Calculations with PBE in GPAW 26.7.0 give the density of states near the Fermi level and maximum atomic spin moment of 13 crystals of space group P4/mmm that contain platinum, collected in the table. All structures had been relaxed with PBEsol prior to these calculations.

| crystal | DOS within 0.2 eV of the Fermi level (states/eV per atom) | max. spin moment of an atom (μB) |
|---|---|---|
| Co5Ni2Pt3 | 1.28 | 1.8 |
| FeNi6Pt | 1.19 | 2.8 |
| CoPt | 1.05 | 1.8 |
| Fe5CoNiPt | 0.99 | 2.6 |
| Fe5CoCuPt | 0.84 | 2.6 |
| FeNiPt2 | 0.82 | 3.1 |
| Fe2CoPt5 | 0.76 | 3.1 |
| Mn5Co4Pt | 0.75 | 3.2 |
| LiFePt2 | 0.73 | 3.1 |
| Co2PtSi3 | 0.73 | 0.4 |
| Cd6PtRuC2 | 0.64 | 0.9 |
| Fe4Ni3Pt | 0.63 | 2.6 |
| Fe6CoPt | 0.63 | 2.7 |

No consistent trend connects the maximum atomic spin moment with the density of states near the Fermi level here.